Calculated Debye temperature, longitudinal speed of sound and Young's modulus for crystals that contain germanium

Here we have 11 crystals that contain germanium, and for each one the Debye temperature, longitudinal speed of sound and Young's modulus were calculated with PET-MAD-S 1.6, using UPET 0.3.1.

| crystal | structure | elastic Debye temperature (K) | longitudinal speed of sound (km/s) | Young's modulus (GPa) |
|---|---|---|---|---|
| Si4GeSnPbC5 | Pm | 558.8 | 6.906 | 231.9 |
| Ge4Te3S | Pm-3m | 290.2 | 4.280 | 94.3 |
| Si5Ge4PbC2 | Cm | 417.6 | 5.803 | 137.8 |
| Ru2SiGe | R-3m | 493.8 | 6.213 | 301.0 |
| Li2ZnGeTe2Se2 | P1 | 205.4 | 3.441 | 39.0 |
| Ta2Si3Ge | P4mm | 486.4 | 5.769 | 302.3 |
| Sr2Au3PdGe4 | C222 | 201.2 | 3.378 | 68.1 |
| GeSnTeSe | R3m | 191.5 | 2.978 | 44.8 |
| GeSn4Te5 | R-3m | 200.2 | 3.323 | 57.4 |
| Ge3SeS2 | P-3m1 | 329.1 | 4.675 | 89.5 |
| BaGe6N8 | Imm2 | 510.6 | 6.379 | 187.9 |

Si4GeSnPbC5 comes out with the highest Debye temperature in the table, 558.8 K, while GeSnTeSe has the lowest, 191.5 K. There is a tendency here: where the Debye temperature is higher, the longitudinal speed of sound is usually higher too. The tendency does not hold for every pair. Ta2Si3Ge has the higher Debye temperature (486.4 K against 417.6 K for Si5Ge4PbC2), yet its longitudinal speed of sound of 5.769 km/s is lower than that of Si5Ge4PbC2, at 5.803 km/s.